This section reports the band gap on the k-point mesh and formation energy of 9 crystals of space group Cmcm that contain oxygen. The values were computed at the PBE+U level using VASP 6.6.1. Gaps under 0.1 eV are given as zero. The mean atomic mass is determined by the formula and does not depend on the calculations.

| crystal | gap on the k-point mesh (eV) | mean atomic mass (u) | formation energy (eV/atom) |
|---|---|---|---|
| La3CrSnO8 | 0.8 | 55.0 | -3.059 |
| Ca3CrIr2O9 | 0.0 | 46.7 | -2.190 |
| Zr2NiO5 | 4.1 | 40.1 | -3.181 |
| SrSmNiO4 | 0.0 | 51.5 | -2.631 |
| CrAg4O4 | 0.0 | 60.8 | -0.740 |
| Rb3MnPtO4 | 1.3 | 63.4 | -1.584 |
| VMn2BiO6 | 2.1 | 46.6 | -2.117 |
| MnAg6O5 | 0.0 | 65.2 | -0.575 |
| BaFe2B2O7 | 3.4 | 31.9 | -2.505 |

A larger band gap on the k-point mesh usually goes together with a lower mean atomic mass in this table. Rb3MnPtO4 and Ca3CrIr2O9 run against this tendency. Rb3MnPtO4 has the larger band gap on the k-point mesh (1.3 eV against 0.0 eV), yet its mean atomic mass is higher (63.4 u against 46.7 u). The 3 crystals that contain chromium have a mean band gap on the k-point mesh of 0.3 eV. For the others, the mean is 1.8 eV.